### Computed maximum atomic spin moments of crystals that contain silver

The following table covers 13 crystals that contain silver and gives their maximum atomic spin moments as calculated with PBE+U in VASP. The mean atomic mass does not come from the calculations. It follows directly from the formula.

```
crystal     structure  max. spin moment of an atom (μB)  mean atomic mass (u)
VAg2F5           C2/c                               1.9                 45.21
FeAg2Si2O6       Fdd2                               3.7                 38.52
CaCrAg2F7        Ima2                               2.9                 40.07
Li5MnAg3O6         Cc                               3.1                 33.95
YMnAgO4          Pbcm                               3.2                 45.10
TiMnAg2F8         I-4                               4.6                 39.21
GdAgSiO4         Pnma                               6.8                 51.03
V2AgPdF11         P-1                               1.5                 35.01
CrCoAg2F7        Imma                               2.9                 41.79
GdAl7Ag3         R-3c                               6.9                 60.88
Cs2V3AgF12       R-3m                               1.9                 41.92
Ni2AgAuF7        Imma                               1.8                 50.47
Zn2FeAgF7        Imma                               3.8                 38.86
```

The maximum atomic spin moment ranges from 1.5 μB for V2AgPdF11 up to 6.9 μB for GdAl7Ag3. Across the table, the maximum atomic spin moment and the mean atomic mass vary without a clear connection. Averaged over the 3 crystals that contain vanadium, the maximum atomic spin moment is 1.8 μB. The other crystals average 4.0 μB.